The table covers 13 crystals that contain copper. Their Fermi velocity, volume per atom and density of states near the Fermi level were obtained from calculations with LAK in VASP. The column for mean atomic mass is derived from the formula alone.

```
crystal                mean Fermi velocity (×10⁵ m/s)  volume per atom (Å³)  mean atomic mass (u)  DOS within 0.2 eV of the Fermi level (states/eV per atom)
NbCu2Pt (P4/mmm)                                 3.69                  15.1                103.77                                                      1.015
CuSn (NiAs type)                                11.51                  19.8                 91.13                                                      0.313
YCu (CsCl type)                                  6.12                  22.0                 76.23                                                      0.581
Ni2CuSn (Heusler)                                6.12                  13.7                 74.91                                                      0.557
Cu3Pd (Cu3Au type)                               7.53                  13.3                 74.26                                                      0.350
ZnCu (CsCl type)                                13.25                  13.2                 64.46                                                      0.243
Ti2CuMo (Heusler)                                3.49                  15.6                 63.81                                                      0.794
AlCu3 (Fm-3m)                                   12.01                  12.6                 54.41                                                      0.265
AlCu3 (Pmmm)                                    10.54                  12.7                 54.41                                                      0.271
AlCoCu (half-Heusler)                            3.07                  14.3                 49.82                                                      0.852
AlCu (R-3m)                                      8.78                  13.7                 45.26                                                      0.317
CuO (P4_2/mmc)                                   3.02                  11.3                 39.77                                                      0.540
CaCuO2 (P4/mmm)                                  6.59                  12.1                 33.91                                                      0.181
```

Where the volume per atom is larger, the mean atomic mass is usually higher too. AlCoCu has a larger volume per atom than ZnCu, 14.3 Å³ against 13.2 Å³, but a lower mean atomic mass, 49.82 u against 64.46 u. This runs against the trend. The largest volume per atom belongs to YCu and the smallest volume per atom to CuO.